# Results for crystals that contain tungsten: density of states near the Fermi level and Fermi velocity

Calculations with SCAN, carried out in VASP, gave the density of states near the Fermi level and Fermi velocity of 8 crystals that contain tungsten shown in the table. Before the properties were calculated, each structure had been relaxed at the PBEsol level. The mean atomic mass was not calculated but followed directly from the formula of each crystal.

| crystal | structure | mean atomic mass (u) | DOS within 0.2 eV of the Fermi level (states/eV per atom) | mean Fermi velocity (×10⁵ m/s) |
|---|---|---|---|---|
| WAs2 | I4/mmm | 111.23 | 0.56 | 5.726 |
| AgW | R-3m | 145.86 | 0.63 | 6.276 |
| HfWN2 | P-6m2 | 97.59 | 0.26 | 2.770 |
| WAs | I4_1md | 129.38 | 0.58 | 4.398 |
| ZrWN2 | R-3m | 75.77 | 0.42 | 6.544 |
| WMoN2 | Pmm2 | 76.95 | 0.50 | 5.814 |
| TaWN2 | P-6m2 | 98.20 | 0.39 | 5.837 |
| WN | wurtzite | 98.92 | 0.64 | 4.263 |

No clear relation between the mean atomic mass and the Fermi velocity was found in this table. The highest Fermi velocity in the set belonged to ZrWN2, at 6.544 ×10⁵ m/s, while HfWN2 had the lowest Fermi velocity, at 2.770 ×10⁵ m/s. Although the mean atomic mass of TaWN2 (98.20 u) was close to that of WN (98.92 u), the Fermi velocity differed markedly, at 5.837 ×10⁵ m/s against 4.263 ×10⁵ m/s.